## Gap between filled and empty levels and distance to the site's neighbours for a set of point defects in crystals that contain oxygen

For 10 point defects in crystals that contain oxygen, the gap between filled and empty levels and distance to the site's neighbours given here were calculated with r2SCAN+D3(BJ)-ATM, using the unnamed plane-wave code.

```
crystal    crystal structure                      defect  gap between filled and empty levels (eV)  mean distance to neighbours (Å)
Ba3SiO5               I4/mcm  Ge-doped, cell of 72 atoms                                      3.97                            1.754
TiZnO3                   R-3  Hg-doped, cell of 40 atoms                                      3.25                            2.314
MgO                rock salt  Se-doped, cell of 54 atoms                                      1.33                            2.284
ZrSiO4              I4_1/amd  As-doped, cell of 48 atoms                                      1.33                            2.128
LiTaO3                   R3c   P-doped, cell of 40 atoms                                      1.19                            2.416
YTaO4                   C2/c                    12.5% Mo                                      0.85                            1.874
ZrO2                P4_2/nmc  Ru-doped, cell of 48 atoms                                      0.78                            1.966
SrTiO3                I4/mcm  Cl-doped, cell of 40 atoms                                      0.00                            2.301
K3NaSe2O8              P-3m1   V-doped, cell of 42 atoms                                      0.00                            1.705
In2O3                   R-3c   V-doped, cell of 40 atoms                                      0.00                            2.060
```

At 2.416 Å, the distance to the site's neighbours of P-doped LiTaO3 is the largest listed here. The smallest value, 1.705 Å, is that of V-doped K3NaSe2O8. No clear connection between the gap between filled and empty levels and the distance to the site's neighbours can be seen among these crystals.